**Work function and surface energy for a set of films with (11-20) faces**

The values of work function and surface energy in this table are calculated, not measured. They come from PBEsol runs in VASP 6.6.1 for 13 films with (11-20) faces.

```
crystal        crystal structure    film  work function (eV)  surface energy (J/m²)
NbB2(11-20)               P6/mmm   7.7 Å                4.72                   2.94
TaNbC2(11-20)              P-6m2   6.1 Å                3.84                   2.75
WP(11-20)                WC type  11.3 Å                4.76                   2.62
TaSi2(11-20)              P6_222   8.7 Å                4.23                   2.33
NaRhO2(11-20)               R-3m   6.2 Å                3.69                   1.89
LiRh(11-20)              WC type   6.6 Å                3.59                   1.80
AgAu2(11-20)               P-3m1   7.2 Å                4.83                   1.20
AlP(11-20)             NiAs type   8.9 Å                5.34                   1.13
PtTe2(11-20)           CdI2 type  10.1 Å                4.86                   0.87
YSi2(11-20)               P6/mmm   6.1 Å                4.07                   0.83
Li2Si(11-20)                R-3m   4.3 Å                3.10                   0.66
Tl(11-20)                    hcp  10.3 Å                3.73                   0.42
CoSe(11-20)            NiAs type   7.1 Å                4.55                   0.29
```

No clear link between surface energy and work function appears here.